This table gives calculated values of the minimum direct gap, refractive index and birefringence for 6 crystals that contain sodium. The calculations were carried out with EV93 in VASP. All structures had first been relaxed using PBEsol, and these calculations start from the relaxed geometries.

| crystal | minimum direct gap (eV) | long-wavelength refractive index | birefringence, extraordinary less ordinary index |
|---|---|---|---|
| NaMg2AlSe4 (I-42m) | 3.3 | 2.1 | 0.0068 |
| Na2AlH4ClO4 (P4/nmm) | 5.4 | 1.5 | −0.0096 |
| Na2GaH4ClO4 (P4/nmm) | 4.9 | 1.5 | −0.0163 |
| Na2InH4ClO4 (P4/nmm) | 4.1 | 1.6 | −0.0186 |
| Na2BH4ClO4 (P4/nmm) | 5.6 | 1.5 | −0.0231 |
| Na2ScH4ClO4 (P4/nmm) | 5.3 | 1.6 | −0.0332 |

Of all the entries, NaMg2AlSe4 shows the smallest minimum direct gap and Na2BH4ClO4 the largest, with values of 3.3 eV and 5.6 eV respectively. In general, the minimum direct gap is smaller where the refractive index is higher, with some exceptions. A case that does not fit is that of Na2ScH4ClO4 and Na2GaH4ClO4. The refractive index is 1.6 for Na2ScH4ClO4 and 1.5 for Na2GaH4ClO4, and the minimum direct gap is 5.3 eV and 4.9 eV, so the crystal with the higher refractive index here has the larger minimum direct gap. A clear trend appears in the series Na2BH4ClO4 5.6 eV, Na2AlH4ClO4 5.4 eV, Na2GaH4ClO4 4.9 eV, Na2InH4ClO4 4.1 eV. Here a single element moves down its group, and the minimum direct gap becomes smaller each time.